The distance to the site's neighbours and change in volume per atom of chromium-doped crystals from calculation

Using the unnamed code and r2SCAN, we determined the distance to the site's neighbours and change in volume per atom of 9 chromium-doped crystals. The table summarizes these results.

```
crystal  crystal structure                      defect  mean distance to neighbours (Å)  change in volume (%)
Ta2O5                 Cmmm  Cr-doped, cell of 28 atoms                           1.8818                 -1.77
VO2                   Pnma  Cr-doped, cell of 24 atoms                           1.9507                 -0.05
SrCuO2              P4/mmm  Cr-doped, cell of 32 atoms                           1.9636                  0.60
IrO2                  Pa-3  Cr-doped, cell of 24 atoms                           1.9757                 -0.88
MnSnO3                 R-3  Cr-doped, cell of 40 atoms                           2.0043                 -2.37
FeCo2Si            Heusler  Cr-doped, cell of 32 atoms                           2.4660                 -0.08
Mo3Te4                 R-3  Cr-doped, cell of 28 atoms                           2.6810                 -1.03
AuSn             NiAs type  Cr-doped, cell of 32 atoms                           2.8334                 -0.60
Ti                     hcp  Cr-doped, cell of 36 atoms                           2.8904                 -0.32
```

The largest change in volume per atom in the table was found for Cr-doped SrCuO2, at 0.60 %, and the smallest for Cr-doped MnSnO3, at -2.37 %. Within this set of crystals, the distance to the site's neighbours showed no clear dependence on the change in volume per atom.